## Density of states near the Fermi level and volume per atom of crystals that contain nitrogen

The calculations cover 15 crystals that contain nitrogen. They were run with PBEsol in Quantum ESPRESSO. The table collects the resulting density of states near the Fermi level and volume per atom.

```
crystal     structure  DOS within 0.2 eV of the Fermi level (states/eV per atom)  volume per atom (Å³)
Zr5C2N3          C2/m                                                        0.3                 12.17
Zr2Hf3NO4         R3m                                                        0.4                 11.62
ZrHf2MoN4        P3m1                                                        0.4                 11.39
ZrHfNbN3         Imm2                                                        0.3                 11.22
ZrHf2Nb2N5        R3m                                                        0.3                 11.09
Hf3TiN4          R-3m                                                        0.3                 10.89
HfRuN2          P-6m2                                                        0.7                 10.65
BSbN2            P3m1                                                        0.2                 10.65
TaNb3N4         P-6m2                                                        0.1                 10.64
Ta2WCN2          Amm2                                                        0.1                 10.53
Nb2VN3          P-6m2                                                        0.1                  9.94
TiNbMo2N4          Cm                                                        0.4                  9.91
WMoN2           P-3m1                                                        0.4                  9.86
ScTi3N4          Cmmm                                                        0.4                  9.67
MgVN2        P6_3/mmc                                                        0.4                  8.97
```

The range of the volume per atom runs from 8.97 Å³ for MgVN2 to 12.17 Å³ for Zr5C2N3. Compare the volume per atom with the density of states near the Fermi level. No clear pattern connects the two in this table.